### Density and lattice parameter c across a set of crystals of space group Pbam that contain palladium

What follows is a table of 8 crystals of space group Pbam that contain palladium together with their density and lattice parameter c. The values are not measured but calculated, using PET-OMat-S as implemented in UPET 0.3.1.

| crystal | density (g/cm³) | c (Å) |
|---|---|---|
| Nb2Pd3S8 | 4.5 | 3.4928 |
| Nb2Pd3Se8 | 5.9 | 3.6250 |
| Nb2Pd3Te8 | 6.8 | 3.8066 |
| Ga3Pd5 | 10.2 | 4.0644 |
| Al3Pd5 | 8.7 | 4.0842 |
| Mg3Pd5 | 7.9 | 4.2713 |
| In3Pd5 | 10.6 | 4.2736 |
| Pd5Pb3 | 12.3 | 4.6658 |

Of the crystals listed, Pd5Pb3 has the largest lattice parameter c, 4.6658 Å, and Nb2Pd3S8 the smallest, at 3.4928 Å. A tendency can be seen between the two properties, in that a larger lattice parameter c usually comes with a higher density. Compare Mg3Pd5 and Ga3Pd5. Although the lattice parameter c of Mg3Pd5 is larger (4.2713 Å against 4.0644 Å), its density (7.9 g/cm³) is lower than the 10.2 g/cm³ of Ga3Pd5.